**The gap between filled and empty levels and maximum atomic spin moment of selected point defects in crystals that contain nitrogen, as calculated**

What follows is a table of gap between filled and empty levels and maximum atomic spin moment for 14 point defects in crystals that contain nitrogen, computed with VASP at the mBJ level. The geometries come from an earlier relaxation with r2SCAN and were kept as they were for the present calculations.

```
crystal    crystal structure                                            defect  gap between filled and empty levels (eV)  max. spin moment of an atom (μB)
Al2B3N5                  R3m                        Pb-doped, cell of 40 atoms                                     0.839                             0.313
Al4In2P5N                 Cm  P-on-Al antisite (site 3 of 4), cell of 24 atoms                                     0.000                             0.000
AlN              zinc blende                        Cd-doped, cell of 54 atoms                                     0.000                             0.157
Si5SnN8                   Pm                                           6.25% O                                     0.779                             0.344
Al5GaN6                   R3                                           16.7% C                                     0.899                             0.343
Al3InN4                P-43m                        Fe-doped, cell of 32 atoms                                     2.392                             3.883
Si2GeN4               P2_1/m                      Ge vacancy, cell of 27 atoms                                     1.849                             0.617
Hf3Si3N8                  C2         N vacancy (site 3 of 4), cell of 27 atoms                                     0.928                             0.343
BN               zinc blende                  F interstitial, cell of 55 atoms                                     2.628                             0.586
Mg3MoN4               Pmn2_1                        Ag-doped, cell of 32 atoms                                     0.597                             0.261
ScN              zinc blende                        Cd-doped, cell of 32 atoms                                     0.000                             0.171
B6PN5                     R3         B vacancy (site 4 of 4), cell of 47 atoms                                     0.594                             0.482
Ti2N2O                    Cc                                           8.33% C                                     1.488                             0.354
SiGe5N8                   Pm         N vacancy (site 1 of 8), cell of 27 atoms                                     1.014                             0.201
```

Among the crystals listed, the largest maximum atomic spin moment belongs to Fe-doped Al3InN4 (3.883 μB) and the smallest maximum atomic spin moment to the P-on-Al antisite in Al4In2P5N (0.000 μB). In general, the gap between filled and empty levels follows the maximum atomic spin moment: where the maximum atomic spin moment is larger, the gap between filled and empty levels is usually larger too. Set against the N vacancy in SiGe5N8, the B vacancy in B6PN5 breaks the pattern: with 0.482 μB its maximum atomic spin moment is larger than the 0.201 μB of the N vacancy in SiGe5N8, but with 0.594 eV its gap between filled and empty levels is smaller than the 1.014 eV of the N vacancy in SiGe5N8.